We report here the density, transverse speed of sound and Poisson's ratio of 11 crystals that contain tantalum, as calculated at the MACE-MPA-0 level in MACE 0.3.16. Calculations of this kind do not show whether all of these crystals can be made, and some of them exist only on paper.

| crystal | structure | density (g/cm³) | transverse speed of sound (km/s) | Poisson's ratio |
|---|---|---|---|---|
| Ta2NbAl9 | C2/m | 6.30 | 4.300 | 0.209 |
| TaNb4N5 | Amm2 | 9.48 | 4.295 | 0.312 |
| HfTaNb2Si8 | Imm2 | 7.03 | 3.592 | 0.276 |
| TiTaSi2 | Pmc2_1 | 7.90 | 3.460 | 0.259 |
| Ta6C5 | C2/m | 14.48 | 3.450 | 0.259 |
| Ta3Nb2P5 | Cm | 9.48 | 3.432 | 0.254 |
| TiTaNb2O8 | Pmmm | 6.31 | 3.410 | 0.344 |
| Ba2TaRuO6 | Fm-3m | 7.84 | 2.970 | 0.314 |
| Ta3Nb2C5 | Cm | 11.18 | 2.787 | 0.373 |
| Rb2KTa3O9 | P3m1 | 7.34 | 2.389 | 0.321 |
| Li2TaNbO6 | Amm2 | 4.34 | 1.958 | 0.380 |

The transverse speed of sound broadly decreases as the Poisson's ratio increases across the table. TaNb4N5 and Ta3Nb2P5 depart from this pattern: with 0.312 against 0.254, TaNb4N5 has the higher Poisson's ratio, yet its transverse speed of sound of 4.295 km/s is higher than the 3.432 km/s found for Ta3Nb2P5.

With Poisson's ratios of 0.312 and 0.314, TaNb4N5 and Ba2TaRuO6 are nearly matched, but the transverse speed of sound of TaNb4N5 is 4.295 km/s and that of Ba2TaRuO6 is 2.970 km/s. The 4 crystals that contain oxygen have a mean transverse speed of sound of 2.682 km/s, compared with 3.617 km/s for the remainder. The highest transverse speed of sound in the table is that of Ta2NbAl9 (4.300 km/s), and the lowest is that of Li2TaNbO6 (1.958 km/s).